**Values of mean nearest-neighbour distance and density of states near the Fermi level in films with (110) faces**

The table covers 19 films with (110) faces. Their mean nearest-neighbour distance and density of states near the Fermi level were obtained from calculations with PBE in Quantum ESPRESSO.

```
crystal	crystal structure	film	mean nearest-neighbour distance (Å)	DOS within 0.2 eV of the Fermi level (states/eV per atom)
Ni2CuIr(110)	Pmmm	6.4 Å	2.53	1.6
Nb(110)	–	9 Å, Nb at the surface	2.77	1.3
MnGaCo2(110)	Heusler	6.1 Å	2.42	1.0
WMo6(110)	C2/m	8.7 Å	2.61	0.9
Fe2W3(110)	–	11 Å, Fe at the surface	2.56	0.9
CoTe2(110)	Pa-3	6.7 Å	2.52	0.9
NiMoSi(110)	half-Heusler	5.9 Å	2.33	0.8
RuSi(110)	CsCl type	4.2 Å	2.47	0.8
VAl(110)	P4/mmm	7.6 Å	2.61	0.8
W(110)	–	11 Å, W at the surface	2.70	0.7
Nb2W3(110)	–	11 Å, Nb at the surface	2.75	0.7
ScSe(110)	–	12 Å, Se at the surface	2.67	0.6
Zr2Ti3N5(110)	–	8 Å, Zr at the surface	2.10	0.6
ZrTi2N3(110)	I4/mmm	8.8 Å	2.07	0.5
MgCd(110)	Pmma	4.1 Å	3.00	0.5
AlNi(110)	CsCl type	18.4 Å	2.48	0.5
Ti4CN3(110)	P4/mmm	6.4 Å	2.07	0.4
Hf2Ta3C5(110)	I4/mmm	6.8 Å	2.20	0.2
TlBi(110)	zinc blende	7.4 Å	3.02	0.2
```

There is no clear relation between density of states near the Fermi level and mean nearest-neighbour distance in this table.